Films that contain scandium: calculated surface energy and mean nearest-neighbour distance

This section collects the surface energy and mean nearest-neighbour distance of 10 films that contain scandium. Every value was obtained from rigid-ion Morse calculations carried out in LAMMPS.

<table>
<tr><th>crystal</th><th>crystal structure</th><th>film</th><th>surface energy (J/m²)</th><th>mean nearest-neighbour distance (Å)</th></tr>
<tr><td>Ba3Sc2O6(101)</td><td>I4/mmm</td><td>12.1 Å</td><td>0.9</td><td>2.240</td></tr>
<tr><td>GdScO3(100)</td><td>Pnma</td><td>5.8 Å</td><td>1.4</td><td>2.094</td></tr>
<tr><td>Sc2O3(100)</td><td>C2/m</td><td>5.6 Å</td><td>1.5</td><td>2.080</td></tr>
<tr><td>LiScO2(001)</td><td>P4_12_12</td><td>9.9 Å</td><td>1.3</td><td>1.982</td></tr>
<tr><td>CuScO2(11-20)</td><td>P6_3/mmc</td><td>6.4 Å</td><td>1.1</td><td>1.917</td></tr>
<tr><td>ScAlO3(11-20)</td><td>R3m</td><td>11.2 Å</td><td>1.8</td><td>1.870</td></tr>
<tr><td>ScZnAlO4(11-20)</td><td>R3m</td><td>4.9 Å</td><td>1.0</td><td>1.864</td></tr>
<tr><td>ScAlCu2O4(11-20)</td><td>P-3m1</td><td>4.5 Å</td><td>1.2</td><td>1.855</td></tr>
<tr><td>ScAl3O6(10-10)</td><td>P-3m1</td><td>10.9 Å</td><td>1.9</td><td>1.845</td></tr>
<tr><td>Sc2Si2O7(110)</td><td>C2/m</td><td>15.4 Å</td><td>1.2</td><td>1.692</td></tr>
</table>

Neither a rising nor a falling tendency of the mean nearest-neighbour distance with the surface energy can be made out in these data. At 1.9 J/m², the surface energy of ScAl3O6(10-10) is highest among these crystals, and at 0.9 J/m², that of Ba3Sc2O6(101) is lowest.